### Results for crystals of space group P-4m2 that contain phosphorus: band gap, lattice parameter a and density

This table collects our PBE results for the band gap, lattice parameter a and density of 8 crystals of space group P-4m2 that contain phosphorus. We run all calculations in SIESTA 5.4.2. Calculated with PBE, volumes tend to exceed measured ones slightly, and densities fall slightly short.

```
crystal   band gap (eV)   a (Å)  density (g/cm³)
RbMgInP2           0.79  4.4411            3.005
AlBP2              0.77  3.5167            2.549
RbCaInP2           0.75  4.6950            2.880
RbSrInP2           0.39  4.8853            3.093
GaBP2              0.36  3.5299            3.658
RbBaInP2           0.00  5.1074            3.258
Ga2PN              0.00  3.5817            4.723
Mn3IrP             0.00  3.9443            7.949
```

We see density and band gap move in opposite directions in most rows: a crystal with a higher density usually has a smaller band gap. The tendency does not hold for RbMgInP2 and AlBP2. Although RbMgInP2 has the higher density of the two, 3.005 g/cm³ against 2.549 g/cm³, its band gap of 0.79 eV is larger than the 0.77 eV of AlBP2. Down the group, the band gap drops step by step: RbMgInP2 0.79 eV, RbCaInP2 0.75 eV, RbSrInP2 0.39 eV, RbBaInP2 0.00 eV.